The table gives calculated values of the maximum shift of a host atom and maximum gap near the Fermi level for 13 hydrogen interstitials. The calculations were done in VASP with r2SCAN.

```
crystal      crystal structure                            defect  max. shift of a host atom (Å)  max. gap near the Fermi level (eV)
GaSb                  wurtzite  H interstitial, cell of 37 atoms                           1.06                                 0.3
MgZn5O6                   P3m1  H interstitial, cell of 37 atoms                           0.71                                 1.2
CdTe                  wurtzite  H interstitial, cell of 37 atoms                           0.57                                 1.1
MgHgTeSe                   R3m  H interstitial, cell of 29 atoms                           0.57                                 0.9
Al4As3P                  P-43m  H interstitial, cell of 33 atoms                           0.50                                 1.3
MgSiAs2O8                 Amm2  H interstitial, cell of 25 atoms                           0.48                                 0.9
Al2InSbAs2                Imm2  H interstitial, cell of 31 atoms                           0.46                                 1.0
Al6SbAs4P                 C222  H interstitial, cell of 25 atoms                           0.42                                 1.7
Al3Ga3SbAs5                 Cm  H interstitial, cell of 25 atoms                           0.41                                 0.6
Hf2GeSnO8                 Cmmm  H interstitial, cell of 25 atoms                           0.24                                 2.8
SnO2                     I-42d  H interstitial, cell of 25 atoms                           0.21                                 2.7
Si3N4                    I-43d  H interstitial, cell of 29 atoms                           0.09                                 4.6
MgS                   wurtzite  H interstitial, cell of 37 atoms                           0.04                                 2.2
```

Of the crystals in the table, the H interstitial in Si3N4 has the largest maximum gap near the Fermi level, at 4.6 eV, and the H interstitial in GaSb has the smallest maximum gap near the Fermi level, at 0.3 eV. As a rough trend, the maximum shift of a host atom is smaller for crystals whose maximum gap near the Fermi level is larger. The H interstitial in MgZn5O6 and the H interstitial in Al3Ga3SbAs5 go against this tendency. The H interstitial in MgZn5O6 has the larger maximum gap near the Fermi level of the two (1.2 eV against 0.6 eV), but its maximum shift of a host atom (0.71 Å) is larger than that of the H interstitial in Al3Ga3SbAs5 (0.41 Å).